### Calculated shear moduli for crystals that contain cobalt

Here are calculated values for 12 crystals that contain cobalt, covering shear moduli, obtained with MACE-MPA-0 using MACE 0.3.16. The mean atomic mass given in the table is derived from the formula alone.

```
crystal	mean atomic mass (u)	shear modulus (GPa)
Cs2CoNiCl6 (P-3m1)	60	7.03
CdCo2O3 (I-4m2)	46	24.87
CoAuSiGe (Pmn2_1)	89	29.68
CoCuO4 (Cmmm)	31	31.51
Co3PtTe4 (P2/m)	110	33.05
Al5Co (P2/m)	32	34.19
Al8CoNiCu4Pt2 (Fmm2)	61	35.65
Co2NiPdSi8 (C2/m)	42	43.77
CoNiIrSi6 (Imm2)	53	45.35
Co4Ni8PdPt (P2/m)	72	98.28
MnFeCo6Ni6Pt2 (I-42m)	75	102.08
FeCoB2 (Cc)	34	150.12
```

The shear modulus is highest for FeCoB2, at 150.12 GPa, and lowest for Cs2CoNiCl6, at 7.03 GPa. Sorting by shear modulus tells little about the mean atomic mass here, as the two do not appear to be related.